Below are 10 point defects in crystals that contain yttrium with their maximum atomic spin moment and maximum gap near the Fermi level, each calculated with mBJ using VASP. The structures were relaxed beforehand with r2SCAN.

| crystal | crystal structure | defect | max. spin moment of an atom (μB) | max. gap near the Fermi level (eV) |
|---|---|---|---|---|
| YAsO4 | I4_1/a | Ca-doped, cell of 24 atoms | 0.132 | 5.746 |
| YAl3O6 | R3 | 8.33% Ge | 0.430 | 3.761 |
| LaYH6O6 | P-6 | Li interstitial, cell of 29 atoms | 0.027 | 3.540 |
| YNbO4 | P2/c | W-doped, cell of 24 atoms | 0.805 | 3.061 |
| NaYS2 | R-3m | Y vacancy, cell of 27 atoms | 0.364 | 2.331 |
| LaYNb2O8 | C2 | Nb vacancy (site 2 of 2), cell of 23 atoms | 0.463 | 2.115 |
| LaYTa2O8 | C2 | Cu interstitial, cell of 25 atoms | 0.121 | 1.901 |
| LuYTa2O8 | C2 | Ir-doped, cell of 24 atoms | 1.201 | 1.198 |
| YScInN3 | P3m1 | Pb-doped, cell of 24 atoms | 0.213 | 1.010 |
| Y4MgZnS8 | F-43m | 12.5% P | 0.398 | 0.841 |

The maximum atomic spin moment is largest for Ir-doped LuYTa2O8 (1.201 μB) and smallest for the Li interstitial in LaYH6O6 (0.027 μB). No clear trend links maximum gap near the Fermi level and maximum atomic spin moment across these crystals.